Notes on crystals that contain boron: mean nearest-neighbour distance and elastic constant C44

This table gives the mean nearest-neighbour distance and elastic constant C44 of 9 crystals that contain boron. The values are results of calculations with SevenNet-0 in SevenNet.

| crystal | structure | mean nearest-neighbour distance (Å) | C44 (GPa) |
|---|---|---|---|
| AlB3As2N2 | P3m1 | 1.8272 | 9.20 |
| GaB3Sb2As2 | P3m1 | 2.1781 | 24.56 |
| NiB | CsCl type | 2.1740 | 75.50 |
| FeMoB2 | I4_1md | 2.0109 | 58.06 |
| WB3 | R-3m | 1.8804 | 112.04 |
| AlGaB2N4 | P3m1 | 1.6537 | 101.18 |
| LiPbBO4 | I-4 | 1.6514 | 31.04 |
| ZrHfB2 | P4/mmm | 2.4367 | 49.43 |
| BSbO4 | P3_121 | 1.5540 | 27.48 |

For these crystals, the mean nearest-neighbour distance and the elastic constant C44 appear to be unrelated. Among these crystals, the mean nearest-neighbour distance of ZrHfB2 is largest, namely 2.4367 Å. That of BSbO4 is smallest, namely 1.5540 Å.